# Crystals that contain platinum: calculated mean nearest-neighbour distance, maximum zone-centre phonon frequency without LO shift, density and formation energy

In the table that follows, each of 8 crystals that contain platinum is listed with its mean nearest-neighbour distance, maximum zone-centre phonon frequency without LO shift, density and formation energy, as calculated in CP2K with PBE.

```
crystal       structure  mean nearest-neighbour distance (Å)  max. phonon at Γ, no LO shift (cm⁻¹)  density (g/cm³)  formation energy (eV/atom)
V2PtP2Br2          C2/m                                 2.41                                426.22             6.45                      −0.626
Al6Co2Pt           Immm                                 2.46                                347.04             5.50                      −0.446
PtGe               Pnma                                 2.51                                241.91            13.07                      −0.447
CuPt             P4/mmm                                 2.67                                218.24            15.36                      −0.110
MnPtP      half-Heusler                                 2.54                                217.62             9.23                      −0.338
PtSb2              Pa-3                                 2.73                                186.38            10.18                      −0.406
VPt3         Cu3Au type                                 2.77                                181.31            17.48                      −0.464
TiPt          CsCl type                                 2.75                                137.42            12.55                      −0.785
```

There is a general tendency for the mean nearest-neighbour distance to be smaller in crystals whose maximum zone-centre phonon frequency without LO shift is higher, even if not every pair follows it. One exception is CuPt compared with MnPtP. Its maximum zone-centre phonon frequency without LO shift of 218.24 cm⁻¹ exceeds the 217.62 cm⁻¹ of MnPtP, while its mean nearest-neighbour distance of 2.67 Å is larger than the 2.54 Å of MnPtP. The mean nearest-neighbour distance is largest for VPt3, at 2.77 Å, and smallest for V2PtP2Br2, at 2.41 Å.